### Electron affinity and band gap for a set of sheets that contain arsenic

This entry records calculated electron affinity and band gap for 8 sheets that contain arsenic. All values were obtained with HSE06@PBE as implemented in GPAW. The structures used here are those obtained from a relaxation with r2SCAN.

\begin{tabular}{lrr}
\hline
crystal & electron affinity (eV) & band gap (eV) \\
\hline
PbAsSe & 4.79 & 1.322 \\
Sb2AsPSe8 & 4.51 & 1.134 \\
Sb2AsPS8 & 4.37 & 1.740 \\
SnAsSe & 3.82 & 2.429 \\
GeAsSe & 3.49 & 2.692 \\
GeAs & 3.44 & 2.127 \\
SiAs & 3.43 & 2.383 \\
SbAsO4 & 2.41 & 5.134 \\
\hline
\end{tabular}

The largest band gap in the table belongs to SbAsO4, at 5.134 eV. The smallest belongs to Sb2AsPSe8, at 1.134 eV. There is a general tendency for the electron affinity to be smaller in crystals whose band gap is larger. Comparing SnAsSe with GeAs gives a counterexample. The band gap is larger for SnAsSe (2.429 eV against 2.127 eV), while the electron affinity is larger (3.82 eV against 3.44 eV). Another exception concerns GeAsSe and SiAs. Of the two, GeAsSe has the larger band gap, 2.692 eV as opposed to 2.383 eV. Its electron affinity, however, is larger than that of SiAs, at 3.49 eV against 3.43 eV.